Computed lattice parameter a and lattice parameter b of crystals of space group Fddd that contain carbon

This table holds calculated values, not measured ones: the lattice parameter a and lattice parameter b of 8 crystals of space group Fddd that contain carbon, obtained with PBE in VASP. Unlike the other columns, the mean atomic mass follows from the formula alone.

```
crystal  a (Å)  mean atomic mass (u)  b (Å)
TmMn2C2   6.21                    61   8.28
SmCo2C2   5.90                    58   8.77
SrNi2C2   5.89                    46   9.16
BaC8      4.99                    26   8.65
CsC8      4.97                    25   8.61
RbC8      4.98                    20   8.62
KC8       4.98                    15   8.62
NaC8      4.99                    13   8.64
```

A higher mean atomic mass usually goes with a larger lattice parameter a here. The tendency does not hold for CsC8 and NaC8. The mean atomic mass of CsC8 is 25 u and that of NaC8 is 13 u, but the lattice parameter a of CsC8, 4.97 Å, is smaller than the 4.99 Å of NaC8. The largest lattice parameter a in the table belongs to TmMn2C2, at 6.21 Å, and the smallest to CsC8, at 4.97 Å.